# Germanium vacancies: density of states near the Fermi level and defect formation energy

The table lists the density of states near the Fermi level and defect formation energy of 9 germanium vacancies. All values were calculated with PBEsol in VASP 6.6.1.

```
crystal	crystal structure	defect	DOS within 0.4 eV of the Fermi level (states/eV per atom)	defect formation energy (eV)
La2ZnPtGe2	P-6m2	Ge vacancy (next to 3 Pt), cell of 23 atoms	0.69	2.58
NbGe2	P6_222	Ge vacancy, cell of 26 atoms	0.39	1.32
Ge3Sn	Cm	Ge vacancy (site 8 of 9), cell of 23 atoms	0.26	2.01
Si5Ge5Pb2	P3m1	Ge vacancy (site 3 of 5), cell of 35 atoms	0.24	3.05
Ge	I4_1/amd	Ge vacancy, +0.5% biaxial strain in the (001) plane, cell of 31 atoms	0.23	2.60
Ge3C	P3m1	Ge vacancy (site 5 of 6), cell of 31 atoms	0.22	1.00
GeSn	wurtzite	Ge vacancy, cell of 35 atoms	0.20	1.29
Si3Ge3C2	R3m	Ge vacancy (next to 1 C), cell of 31 atoms	0.17	-0.59
Si4GeC3	Pm	Ge vacancy (site 2 of 2), cell of 31 atoms	0.14	0.02
```

As a rule, the defect formation energy is higher in the crystals whose density of states near the Fermi level is higher. The rule is not strict. Compare the Ge vacancy in NbGe2 and the Ge vacancy in Ge. The density of states near the Fermi level is higher for the Ge vacancy in NbGe2, 0.39 states/eV per atom against 0.23 states/eV per atom. Still, the defect formation energy of the Ge vacancy in NbGe2 is lower, 1.32 eV against 2.60 eV. The Ge vacancy in La2ZnPtGe2 and the Ge vacancy in Si5Ge5Pb2 give a second exception. The Ge vacancy in La2ZnPtGe2 has the higher density of states near the Fermi level, 0.69 states/eV per atom against 0.24 states/eV per atom. Yet its defect formation energy is lower, at 2.58 eV against 3.05 eV for the Ge vacancy in Si5Ge5Pb2. The defect formation energy ranges from −0.59 eV for the Ge vacancy in Si3Ge3C2 to 3.05 eV for the Ge vacancy in Si5Ge5Pb2. The defects are neutral. Their energies are for atoms exchanged with the pure elements.